# Calculated maximum shift of a host atom, outward shift of the neighbours, gap between filled and empty levels and defect formation energy of point defects in crystals that contain aluminium

The 8 point defects in crystals that contain aluminium in the table below were treated with PBE in VASP, and their calculated maximum shift of a host atom, outward shift of the neighbours, gap between filled and empty levels and defect formation energy are listed.

| crystal | crystal structure | defect | max. shift of a host atom (Å) | mean outward shift of neighbours (Å) | gap between filled and empty levels (eV) | defect formation energy (eV) |
|---|---|---|---|---|---|---|
| LaAlSi | I4_1md | La-on-Al antisite, cell of 30 atoms | 0.27 | 0.2 | 0.00 | 2.5 |
| AlGaIn4Sb6 | Pm | Sb vacancy (next to 1 Al, 1 Ga and 2 In), cell of 23 atoms | 0.65 | -0.1 | 0.00 | 2.3 |
| AlIn2N3 | P3m1 | In vacancy (site 2 of 4), cell of 35 atoms | 0.25 | 0.2 | 0.00 | 6.1 |
| Al6GaBN8 | P-42m | N vacancy (next to 3 Al and 1 Ga), cell of 31 atoms | 0.07 | 0.0 | 0.00 | 4.6 |
| Al2GaSb3 | P3m1 | Ga-on-Al antisite (site 2 of 2), cell of 24 atoms | 0.00 | 0.0 | 0.32 | 0.0 |
| AlGa3In4N8 | P-4 | Al-on-In antisite (site 1 of 3), cell of 32 atoms | 0.22 | -0.2 | 0.62 | -2.8 |
| Al2SbAs | P-4m2 | Sb-on-As antisite, cell of 32 atoms | 0.15 | 0.1 | 1.04 | 0.6 |
| Al3Ga2InN6 | P3m1 | Ga-on-Al antisite (site 1 of 3), cell of 36 atoms | 0.06 | 0.1 | 1.24 | 1.8 |

Crystals with a higher defect formation energy generally have a smaller gap between filled and empty levels. The Ga-on-Al antisite in Al3Ga2InN6 and the Ga-on-Al antisite in Al2GaSb3 depart from this pattern: with 1.8 eV against 0.0 eV, the Ga-on-Al antisite in Al3Ga2InN6 has the higher defect formation energy, yet its gap between filled and empty levels of 1.24 eV is larger than the 0.32 eV found for the Ga-on-Al antisite in Al2GaSb3.

All defects are treated in the neutral charge state, with the elemental phases as the reservoirs for added or removed atoms.